For 11 films that contain scandium, the mean nearest-neighbour distance and surface energy were calculated with PET-OMAD-S using UPET 0.3.1. The results are collected in the following table.

\begin{tabular}{lrrrr}
\hline
crystal & crystal structure & film & mean nearest-neighbour distance (Å) & surface energy (J/m²) \\
\hline
Sc2GaN3(10-10) & P-3m1 & 8.1 Å & 2.02 & 2.80 \\
YSc4N5(100) & C2/m & 14.1 Å & 2.14 & 2.99 \\
Sc3InN4(110) & P4/mmm & 9.1 Å & 2.19 & 1.16 \\
ScN(001) & rock salt & 13.4 Å & 2.19 & 1.36 \\
ScVSi2(100) & Pmn2\_1 & 5.4 Å & 2.47 & 1.72 \\
ScAuSi(11-20) & P-6m2 & 8.4 Å & 2.56 & 1.54 \\
ScTlS2(11-20) & P6\_3/mmc & 3.8 Å & 2.60 & 0.44 \\
LuScPt2Bi2(11-20) & R3m & 9.3 Å & 2.71 & 1.08 \\
YSc2(11-20) & R-3m & 5.0 Å & 3.08 & 1.12 \\
Sc3Sn(111) & Cu3Au type & 10.3 Å & 3.09 & 1.18 \\
La3Sc(100) & Imm2 & 3.6 Å & 3.42 & 0.97 \\
\hline
\end{tabular}

A higher surface energy generally goes together with a smaller mean nearest-neighbour distance in this table. The tendency does not hold for Sc3Sn(111) and ScTlS2(11-20). Although the surface energy of Sc3Sn(111) is higher (1.18 J/m², compared with 0.44 J/m²), its mean nearest-neighbour distance of 3.09 Å is larger than the 2.60 Å of ScTlS2(11-20). Another exception concerns ScAuSi(11-20) and Sc3InN4(110). Of the two, ScAuSi(11-20) has the higher surface energy, 1.54 J/m² as opposed to 1.16 J/m². Its mean nearest-neighbour distance, however, is larger than that of Sc3InN4(110), at 2.56 Å against 2.19 Å. Of the crystals in the table, YSc4N5(100) has the highest surface energy (2.99 J/m²) and ScTlS2(11-20) the lowest (0.44 J/m²).